We have now completed PBEsol calculations in the unnamed code for 6 crystals that contain molybdenum, and the table below gives the resulting Poisson's ratio, elastic constant C44, elastic constant C12 and elastic constant C13 for each of them.

\begin{tabular}{lrrrr}
\hline
crystal & Poisson's ratio & C44 (GPa) & C12 (GPa) & C13 (GPa) \\
\hline
Ti2NiMo (P4/mmm) & 0.371 & 40.2 & 169.03 & 112.9 \\
Mo2AlC (P-6m2) & 0.260 & 167.8 & 186.48 & 124.7 \\
Ti2Mo2CN (I-4m2) & 0.298 & 90.8 & 143.71 & 132.4 \\
TaMoCO (P3m1) & 0.333 & 78.2 & 244.48 & 140.4 \\
Al3Ru4Mo (I4/mmm) & 0.291 & 110.6 & 160.66 & 164.7 \\
NbMoSi (P3m1) & 0.385 & 63.2 & 111.40 & 176.8 \\
\hline
\end{tabular}

Of all the entries, NbMoSi shows the highest Poisson's ratio, namely 0.385, and Mo2AlC the lowest, namely 0.260. In most cases, the crystals whose Poisson's ratio is higher are those whose elastic constant C44 is lower.

This tendency does not hold everywhere. NbMoSi has a higher Poisson's ratio than Ti2NiMo (0.385 against 0.371), yet its elastic constant C44 of 63.2 GPa is higher than the 40.2 GPa of Ti2NiMo. On average, the Poisson's ratio is 0.297 among the 3 crystals that contain carbon, compared with 0.349 among the rest of the table.